**Data brief: basal-plane Drude plasma energy, product of resistivity and mean free path and density of crystals of space group I4/mmm that contain gold**

The table lists the basal-plane Drude plasma energy, product of resistivity and mean free path and density of 8 crystals of space group I4/mmm that contain gold, calculated with PBEsol in VASP.

```
crystal  basal-plane Drude plasma energy (eV)  resistivity × mean free path (×10⁻¹⁶ Ω m²)  density (g/cm³)
AgAu3                                    8.15                                       9.205             17.2
InAu3                                    7.95                                      10.354             16.4
MnAu2                                    6.56                                      11.614             15.5
AuPt3                                    6.07                                       6.463             21.0
LuAu2                                    5.20                                      15.283             16.3
YAu2                                     4.85                                      15.422             13.3
TaAu2                                    4.31                                      12.302             18.8
ZrAu2                                    2.61                                      30.635             14.7
```

As a tendency, a higher density goes with a smaller product of resistivity and mean free path. Compare TaAu2 with InAu3: the density is 18.8 g/cm³ against 16.4 g/cm³, so higher for TaAu2, while the product of resistivity and mean free path of TaAu2 is larger, 12.302 ×10⁻¹⁶ Ω m² against 10.354 ×10⁻¹⁶ Ω m².